The table below lists the minimum direct gap, transverse speed of sound, density and entropy at 298 K of 7 crystals that contain lanthanum, all calculated with PBEsol in VASP.

```
crystal           minimum direct gap (eV)  transverse speed of sound (km/s)  density (g/cm³)  entropy at 298 K (J/(K·mol of atoms))
LaYNb2O8 (C2)                        3.72                               3.2            5.854                                  19.70
LaAsO4 (I4_1/a)                      3.96                               3.0            5.838                                  20.33
LaI3 (P6_3/m)                        2.26                               1.5            5.679                                  49.27
LaPO4 (I4_1/amd)                     5.03                               2.8            4.765                                  17.97
LaVO4 (I4_1/amd)                     3.04                               2.7            4.706                                  21.26
LaYV2O8 (I-4m2)                      2.98                               3.0            4.513                                  20.46
NaLaS2 (R-3m)                        2.87                               2.6            3.790                                  33.84
```

Where the entropy at 298 K is higher, the transverse speed of sound tends to be lower. Compare LaAsO4 with LaPO4. The entropy at 298 K is higher for LaAsO4, 20.33 J/(K·mol of atoms) against 17.97 J/(K·mol of atoms), and still the transverse speed of sound of LaAsO4 is higher: 3.0 km/s against 2.8 km/s. Between LaI3, at 1.5 km/s, and LaYNb2O8, at 3.2 km/s, lie the transverse speeds of sound of all the other crystals.